Computed formation energy and mean nearest-neighbour distance for a set of crystals of space group P2_1/m

The formation energy and mean nearest-neighbour distance shown for these 12 crystals of space group P2_1/m are calculated values, obtained with PET-OMat-S in UPET.

| crystal | formation energy (eV/atom) | mean nearest-neighbour distance (Å) |
|---|---|---|
| CdSn2Te2Se | −0.34 | 3.0253 |
| TlGeI3 | −0.57 | 2.9766 |
| In6Se7 | −0.49 | 2.7561 |
| NiPdSn2 | −0.35 | 2.6114 |
| CuAg | 0.08 | 2.6052 |
| ZrTiSi2 | −0.83 | 2.5491 |
| Al2Ni | −0.32 | 2.4859 |
| Si2GeP4 | 0.13 | 2.2703 |
| YGa2N3 | −0.61 | 1.9995 |
| FeNiB2 | −0.32 | 1.9563 |
| GeSnC2 | 0.65 | 1.8346 |
| HfSi2N4 | −1.20 | 1.7873 |

Across the table, formation energies run from −1.20 eV/atom for HfSi2N4 to 0.65 eV/atom for GeSnC2. Knowing the mean nearest-neighbour distance of a crystal here says little about its formation energy. Averaged over the 3 crystals that contain germanium, the formation energy comes to 0.07 eV/atom. For the others it is −0.49 eV/atom.